Listed below are the degree of spin polarisation near the Fermi level and net spin moment per atom of 16 crystals that contain cobalt, as calculated with PBEsol using SIESTA. Prior to these calculations, all structures had been relaxed with PBE.

| crystal | degree of spin polarisation (%) | net moment per atom (μB) |
|---|---|---|
| CoNiCu (Imm2) | 73 | 0.769 |
| InCoNi (P6_3/mmc) | 49 | 0.319 |
| Co7Cu (P4/mmm) | 73 | 1.417 |
| Co2RhW (P4/mmm) | 11 | 0.152 |
| MnFeCoPd (Amm2) | 62 | 2.195 |
| Co3RuSi3Ge (R3) | 48 | 0.116 |
| Fe2CoNi (P2/m) | 68 | 1.939 |
| Na2CoNiO4 (P-3m1) | 74 | 0.128 |
| AlCoNi (I4mm) | 63 | 0.386 |
| MnCoGe (P6_3/mmc) | 9 | 1.022 |
| CoNi3B2 (Fmm2) | 16 | 0.149 |
| FeCoNi (P3m1) | 72 | 1.621 |
| Co2Rh (CdI2 type) | 40 | 1.324 |
| CoRh (C2/m) | 5 | 1.026 |
| CoPd3B2 (Fmm2) | 32 | 0.192 |
| Ta4Co2WMo (P4/mmm) | 38 | 0.226 |

A systematic dependence of the degree of spin polarisation near the Fermi level on the net spin moment per atom cannot be identified from these data. When the crystals are divided according to whether they contain iron, the mean net spin moment per atom is 1.918 μB for the 3 that do and 0.556 μB for those that do not. The largest net spin moment per atom in the table is found for MnFeCoPd, at 2.195 μB, and the smallest for Co3RuSi3Ge, at 0.116 μB.